**Sulfur-doped crystals that contain nitrogen: density of states near the Fermi level and distance to the site's neighbours**

The table holds calculated density of states near the Fermi level and distance to the site's neighbours. It covers 15 sulfur-doped crystals that contain nitrogen. The method is r2SCAN, and the program is VASP.

| crystal | crystal structure | defect | DOS within 0.4 eV of the Fermi level (states/eV per atom) | mean distance to neighbours (Å) |
|---|---|---|---|---|
| InN | rock salt | S-doped, cell of 32 atoms | 0.05 | 2.531 |
| Zr3HfCN3 | R3m | S-doped, cell of 32 atoms | 0.25 | 2.507 |
| TaNb2CN2 | I4mm | S-doped, cell of 30 atoms | 0.35 | 2.502 |
| ZrN | rock salt | S-doped, cell of 32 atoms | 0.32 | 2.495 |
| Hf3CN2 | P-3m1 | S-doped, cell of 24 atoms | 0.24 | 2.470 |
| Zr2N | P4_2/mnm | S-doped, cell of 24 atoms | 0.44 | 2.444 |
| ScN | rock salt | S-doped, cell of 32 atoms | 0.07 | 2.426 |
| Zr2HfTiN2 | Amm2 | S-doped, cell of 24 atoms | 0.45 | 2.403 |
| Ga3AsN2 | P3m1 | S-doped, cell of 24 atoms | 0.11 | 2.401 |
| MoN | P6_3mc | S-doped, cell of 32 atoms | 0.38 | 2.380 |
| TiN | rock salt | S-doped, cell of 32 atoms | 0.41 | 2.337 |
| Ti2CN | R-3m | S-doped, cell of 28 atoms | 0.33 | 2.335 |
| Al3Ga3PN5 | P3m1 | S-doped, cell of 36 atoms | 0.12 | 2.322 |
| Ti8CN3 | P-4m2 | S-doped, cell of 24 atoms | 0.51 | 2.257 |
| B3PN2 | P3m1 | S-doped, cell of 24 atoms | 0.09 | 1.916 |

The density of states near the Fermi level does not follow the distance to the site's neighbours in any clear way here. S-doped Zr2HfTiN2 and S-doped Ga3AsN2 share almost the same distance to the site's neighbours: 2.403 Å against 2.401 Å. Their density of states near the Fermi level differs clearly: 0.45 states/eV per atom against 0.11 states/eV per atom. The distance to the site's neighbours ranges from 1.916 Å for S-doped B3PN2 to 2.531 Å for S-doped InN.